The maximum atomic spin moment and maximum gap near the Fermi level in this table come from MS2 calculations in VASP 6.6.1 and cover 12 point defects in crystals that contain oxygen. Structure relaxation was done earlier with PBEsol, and I kept those structures here.

| crystal | crystal structure | defect | max. spin moment of an atom (μB) | max. gap near the Fermi level (eV) |
|---|---|---|---|---|
| VO2 | Pnma | F interstitial, cell of 25 atoms | 1.08 | 1.0 |
| BiVO4 | I4_1/a | O vacancy, cell of 23 atoms | 0.90 | 1.4 |
| LuTaO4 | P2/c | Ta vacancy, cell of 23 atoms | 0.88 | 2.2 |
| K3NaCr2O8 | P-3m1 | 12.5% Br | 0.82 | 2.0 |
| LiNbO3 | R-3 | Pb-doped, cell of 40 atoms | 0.43 | 2.4 |
| CaCO3 | R-3c | Li interstitial, cell of 41 atoms | 0.30 | 2.6 |
| HfTi3O8 | Cm | 16.7% Sb | 0.25 | 3.0 |
| TiO2 | rutile | 25% In | 0.25 | 2.2 |
| CsAlO2 | Fd-3m | Sn-doped, cell of 32 atoms | 0.24 | 3.0 |
| Mg5ZnO6 | Cmmm | Mg vacancy (site 3 of 3), cell of 23 atoms | 0.21 | 2.9 |
| LuYTa2O8 | P2 | Ti-doped, cell of 24 atoms | 0.16 | 3.8 |
| LiO | P-62m | Cl-doped, cell of 36 atoms | 0.08 | 2.6 |

Maximum atomic spin moment ranges from 0.08 μB for Cl-doped LiO up to 1.08 μB for the F interstitial in VO2. On the whole, maximum gap near the Fermi level falls as maximum atomic spin moment rises in this table, with some exceptions. One case against the trend: for HfTi3O8 with 16.7% Sb the maximum atomic spin moment is 0.25 μB and the maximum gap near the Fermi level is 3.0 eV, for Cl-doped LiO the maximum atomic spin moment is 0.08 μB and the maximum gap near the Fermi level is 2.6 eV. The larger maximum atomic spin moment here comes with the larger maximum gap near the Fermi level.